Crystals that contain nitrogen: calculated elastic constant C13, density of states near the Fermi level and elastic constant C11

In the table below are the elastic constant C13, density of states near the Fermi level and elastic constant C11 of 11 crystals that contain nitrogen. These values were not taken from elsewhere but calculated by us with PBEsol in VASP. The column for mean atomic mass is derived from the formulas alone and required no calculation.

| crystal | structure | mean atomic mass (u) | C13 (GPa) | DOS within 0.2 eV of the Fermi level (states/eV per atom) | C11 (GPa) |
|---|---|---|---|---|---|
| TaMo2CN2 | P3m1 | 68.8 | 217.32 | 0.3 | 641.41 |
| VRuN | P4/nmm | 55.3 | 215.06 | 0.8 | 569.99 |
| HfMoN2 | P-3m1 | 75.6 | 193.12 | 0.3 | 505.41 |
| Hf2TiCN2 | P3m1 | 74.1 | 165.94 | 0.3 | 504.22 |
| AlWN2 | P3m1 | 59.7 | 163.37 | 0.7 | 388.96 |
| NbGaN2 | P3m1 | 47.7 | 129.79 | 0.4 | 285.41 |
| Zr3CN | R-3 | 59.9 | 120.57 | 0.7 | 323.54 |
| ZrTi2CN2 | I4/mmm | 37.8 | 118.63 | 0.4 | 482.79 |
| Zr2VN3 | I4/mmm | 45.9 | 109.06 | 0.5 | 447.65 |
| Hf2TeN2 | P-3m1 | 102.5 | 84.16 | 0.1 | 266.38 |
| BaNa2BrN | P4/mmm | 55.4 | 11.50 | 0.3 | 58.77 |

Looking across the table, the elastic constant C13 and the elastic constant C11 mostly move together, so that a higher elastic constant C13 usually comes with a higher elastic constant C11. The comparison between NbGaN2 and Zr2VN3 runs the other way. Although the elastic constant C13 of NbGaN2 is higher, at 129.79 GPa against 109.06 GPa, its elastic constant C11 is lower, at 285.41 GPa against 447.65 GPa.